Each row is one of 8 iron vacancies. The columns give maximum shift of a host atom, outward shift of the neighbours and defect formation energy. Every value was calculated with PET-OMat-S, using UPET.

\begin{tabular}{lrrrrr}
\hline
crystal & crystal structure & defect & max. shift of a host atom (Å) & mean outward shift of neighbours (Å) & defect formation energy (eV) \\
\hline
Fe3Sn & Fm-3m & Fe vacancy (next to 4 Fe and 4 Sn), cell of 31 atoms & 0.219 & -0.09 & 0.154 \\
FeP2 & Pnnm & Fe vacancy, cell of 23 atoms & 0.169 & -0.06 & 1.969 \\
LiFeAs & P4/nmm & Fe vacancy, cell of 23 atoms & 0.163 & -0.12 & 0.718 \\
FeCo2Ni & I-4m2 & Fe vacancy, cell of 31 atoms & 0.085 & -0.04 & 1.933 \\
NbFeSb & half-Heusler & Fe vacancy, cell of 23 atoms & 0.078 & -0.05 & 2.407 \\
LaFe4Sb12 & Im-3 & Fe vacancy, cell of 33 atoms & 0.057 & -0.01 & 1.357 \\
FeSe2 & Pnnm & Fe vacancy, cell of 23 atoms & 0.044 & 0.02 & 1.587 \\
FePt & R-3m & Fe vacancy, cell of 31 atoms & 0.033 & 0.00 & 1.293 \\
\hline
\end{tabular}

For defect formation energy, the Fe vacancy in NbFeSb leads with 2.407 eV. The Fe vacancy in Fe3Sn comes last with 0.154 eV. No clear trend links the outward shift of the neighbours to the defect formation energy here. Defects are treated as neutral. The reference for exchanged atoms is the pure elements.